**Formation energy and volume per atom of crystals of space group R-3m**

The formation energy and volume per atom of 8 crystals of space group R-3m were calculated with the unnamed code at the r2SCAN+rVV10 level and are collected in the table. The mean atomic mass is not a calculated result but follows from the formula.

| crystal | mean atomic mass (u) | formation energy (eV/atom) | volume per atom (Å³) |
|---|---|---|---|
| CuPdSi4 | 47.05 | 0.03 | 15.230 |
| ZrNiSi4 | 43.71 | -0.42 | 15.528 |
| Sc2PbTe4 | 115.36 | -1.11 | 31.321 |
| PdRhO2 | 60.33 | -0.76 | 11.900 |
| Li2Pd3SO8 | 35.23 | -0.94 | 10.847 |
| ZrFe6Ge4 | 65.16 | -0.24 | 13.633 |
| Li2Pd3TeO8 | 42.05 | -1.01 | 11.785 |
| Mg3Zn2O5 | 28.37 | -2.45 | 9.392 |

The volume per atom generally follows the mean atomic mass: where one is higher, the other is usually larger. Compare PdRhO2 and ZrNiSi4: 60.33 u against 43.71 u for the mean atomic mass, but 11.900 Å³ against 15.528 Å³ for the volume per atom, so the volume per atom of PdRhO2 is smaller despite its higher mean atomic mass.